Calculations with PBEsol in GPAW 26.7.0 gave the volume per atom and formation energy of the 11 crystals that contain lead listed here.

| crystal | structure | volume per atom (Å³) | formation energy (eV/atom) |
|---|---|---|---|
| CdPbSeS | Pmm2 | 31.09 | -0.40 |
| Zn2Hg3Pb3Se8 | Cmm2 | 30.41 | -0.31 |
| SiGe3Pb2 | Cm | 27.71 | 0.24 |
| Pb2SeS | P4/nmm | 26.95 | -0.53 |
| Si4Ge4Sn3Pb | Cm | 25.74 | 0.13 |
| Ge3PbSe8 | Cmmm | 24.87 | 0.07 |
| CdAu3Pb | P3m1 | 21.60 | -0.07 |
| Hf2PbC | P6_3/mmc | 17.59 | -0.71 |
| ZrSnPb2O6 | Pmm2 | 13.99 | -2.00 |
| HfNb2Pb3O9 | Cmmm | 13.41 | -2.21 |
| SrAl2PbO6 | I-42m | 10.62 | -2.36 |

Of the crystals listed, SiGe3Pb2 had the highest formation energy, 0.24 eV/atom, and SrAl2PbO6 had the lowest formation energy, -2.36 eV/atom. The table showed a tendency for crystals of larger volume per atom to have a higher formation energy. Compared with Si4Ge4Sn3Pb, CdPbSeS had a larger volume per atom, 31.09 Å³ against 25.74 Å³, but a lower formation energy, -0.40 eV/atom against 0.13 eV/atom, contrary to the tendency. Pb2SeS and CdAu3Pb likewise did not follow the tendency: with 26.95 Å³ against 21.60 Å³, Pb2SeS had the larger volume per atom, while its formation energy was lower, at -0.53 eV/atom against -0.07 eV/atom for CdAu3Pb.